# Maximum atomic spin moment and gap between filled and empty levels for a set of point defects in crystals that contain silicon

This table holds calculated values of the maximum atomic spin moment and gap between filled and empty levels for 8 point defects in crystals that contain silicon, obtained with PBE in GPAW 26.7.0.

| crystal | crystal structure | defect | max. spin moment of an atom (μB) | gap between filled and empty levels (eV) |
|---|---|---|---|---|
| CdSiN2 | R3m | N vacancy (4-fold site), cell of 27 atoms | 0.13 | 0.00 |
| SiGe | Pmc2_1 | Si vacancy (next to 2 Ge and 2 Si), cell of 23 atoms | 0.01 | 0.00 |
| TiSiC2 | P3m1 | N-doped, cell of 36 atoms | 0.09 | 0.00 |
| SiGeO4 | I-4 | In-doped, +2.25% biaxial strain in the (001) plane, cell of 24 atoms | 0.11 | 0.04 |
| SiGeN2O | Cm | B-doped, cell of 30 atoms | 0.12 | 0.11 |
| Al2SiO5 | P-1 | Si vacancy (site 2 of 2), cell of 31 atoms | 0.53 | 0.11 |
| SiO2 | C2 | 12.5% Ag | 0.13 | 0.12 |
| SiC | P6_3mc | 16.7% Sb | 0.23 | 0.41 |

On the whole, the maximum atomic spin moment rises with the gap between filled and empty levels, with some exceptions. Compared with the N vacancy in CdSiN2, In-doped SiGeO4 has a larger gap between filled and empty levels, 0.04 eV against 0.00 eV, but a maximum atomic spin moment that is smaller, 0.11 μB against 0.13 μB.